We calculate the maximum zone-centre phonon frequency without LO shift and lattice parameter a of 8 crystals of space group I-4m2 that contain arsenic with PBEsol, using SIESTA, and collect the results in the table below.

```
crystal	max. phonon at Γ, no LO shift (cm⁻¹)	a (Å)
In3Sb2As	199	4.5423
In5Sb3As2	207	4.5303
In3As2P	301	4.2831
Al3SbAs2	369	4.1501
Al3As2P	428	3.9830
Ga3As2P	350	3.9793
In5As2N3	465	3.8664
In3AsN2	470	3.8220
```

The highest maximum zone-centre phonon frequency without LO shift belongs to In3AsN2, with 470 cm⁻¹. At the other end, the maximum zone-centre phonon frequency without LO shift of In3Sb2As is lowest, with 199 cm⁻¹. In most cases, the crystal with the larger lattice parameter a has the lower maximum zone-centre phonon frequency without LO shift. The tendency does not hold for Al3SbAs2 and Ga3As2P. With a lattice parameter a of 4.1501 Å, Al3SbAs2 exceeds Ga3As2P (3.9793 Å) in this respect, but its maximum zone-centre phonon frequency without LO shift of 369 cm⁻¹ is higher than that of Ga3As2P, which is 350 cm⁻¹. Moving one element down its group gives the series Al3As2P 428 cm⁻¹, Ga3As2P 350 cm⁻¹, In3As2P 301 cm⁻¹, and the maximum zone-centre phonon frequency without LO shift drops at each step. For the 3 crystals that contain antimony, we find a mean maximum zone-centre phonon frequency without LO shift of 258 cm⁻¹. The remaining crystals average 403 cm⁻¹.